**Computed surface energy and mean nearest-neighbour distance for films that contain silver**

Below: surface energy and mean nearest-neighbour distance for 13 films that contain silver, as calculated with MACE-MPA-0 in MACE.

```
crystal,crystal structure,film,surface energy (J/m²),mean nearest-neighbour distance (Å)
AgReO4(001),I4_1/a,8.7 Å,0.247,1.8710
AgO(101),P4_2/mmc,11.1 Å,0.403,2.1112
CaAg(001),Cmcm,4.6 Å,0.596,2.9728
Ag2F(11-20),CdI2 type,6.1 Å,0.646,2.4453
CoAg(11-20),WC type,9.5 Å,0.697,2.4903
Cu2AgSn(001),Cmcm,8.8 Å,0.714,2.7071
Ag3O4(010),P2_1/c,9.3 Å,0.744,2.0344
InNiAg(11-20),P3m1,4.4 Å,0.764,2.6747
AlAg(10-11),R-3m,7.7 Å,0.784,2.6953
Zn2AgBO4(100),I-42m,4.7 Å,1.108,1.7055
ThAgPO(100),P4/nmm,7.9 Å,1.280,2.3960
ZrAgGe(001),I4/mmm,21.5 Å,1.420,2.7653
AgRu3(110),P4/mmm,7.6 Å,1.985,2.6221
```

No clear tendency linked the mean nearest-neighbour distance to the surface energy among these crystals. The surface energy ranged from 0.247 J/m² for AgReO4(001) up to 1.985 J/m² for AgRu3(110).